For 9 crystals of space group I4/mmm, minimum optical phonon frequency, lattice parameter a and density of states near the Fermi level were calculated with optB88-vdW in SIESTA 5.4.2 and are given in the table.

```
crystal   min. optical phonon at Γ (cm⁻¹)  a (Å)  DOS within 0.2 eV of the Fermi level (states/eV per atom)
TaAl3                              151.70  3.872                                                      0.155
Co2NiSi6                           130.47  3.833                                                      0.272
Al3Mo                              181.24  3.827                                                      0.820
TaSi2                              252.53  3.313                                                      0.291
VSi2                               276.11  3.168                                                      0.424
SrSi2                              165.06  4.500                                                      0.444
NbSi2                              237.36  3.316                                                      0.329
WSi2                               244.08  3.255                                                      0.089
NiIr2Si6                            86.31  4.012                                                      0.292
```

No clear relation between density of states near the Fermi level and lattice parameter a was found in this table. A similar density of states near the Fermi level (0.291 states/eV per atom for TaSi2, 0.292 states/eV per atom for NiIr2Si6) did not mean a similar lattice parameter a, which came out as 3.313 Å and 4.012 Å.